Worked example with films with (010) faces and their surface energy and mean nearest-neighbour distance

We calculated the surface energy and mean nearest-neighbour distance for 10 films with (010) faces and collected the results in the table below. The method was PET-OMAD-S, and the program was UPET.

| crystal | crystal structure | film | surface energy (J/m²) | mean nearest-neighbour distance (Å) |
|---|---|---|---|---|
| TiSi(010) | Cmmm | 10.3 Å | 1.27 | 2.6218 |
| V2C(010) | Pbcn | 8.5 Å | 3.47 | 1.9604 |
| TiPtSi2(010) | P2_1/m | 7.4 Å | 1.83 | 2.4337 |
| PdPtSi2(010) | Pmc2_1 | 6.0 Å | 2.12 | 2.3645 |
| Cu2SnS3(010) | Cc | 17.5 Å | 0.44 | 2.2795 |
| RhSi(010) | P2_1/c | 9.2 Å | 1.91 | 2.3611 |
| TiTaSi4(010) | P2_1/m | 7.1 Å | 1.73 | 2.4636 |
| HfTiN2(010) | C2/m | 13.9 Å | 2.81 | 2.1010 |
| ZrTi7N4(010) | Amm2 | 7.0 Å | 2.21 | 2.0314 |
| FeNiB2(010) | Pmc2_1 | 11.7 Å | 2.88 | 1.9266 |

When we sorted the crystals by surface energy, the mean nearest-neighbour distance mostly went the other way: where the surface energy was higher, the mean nearest-neighbour distance was usually smaller. The trend breaks for TiPtSi2(010) and Cu2SnS3(010). Although the surface energy of TiPtSi2(010) is higher (1.83 J/m², compared with 0.44 J/m² for Cu2SnS3(010)), the mean nearest-neighbour distance of TiPtSi2(010) is larger (2.4337 Å, compared with 2.2795 Å). Looking down the surface energy column, we found the largest value for V2C(010) (3.47 J/m²) and the smallest for Cu2SnS3(010) (0.44 J/m²).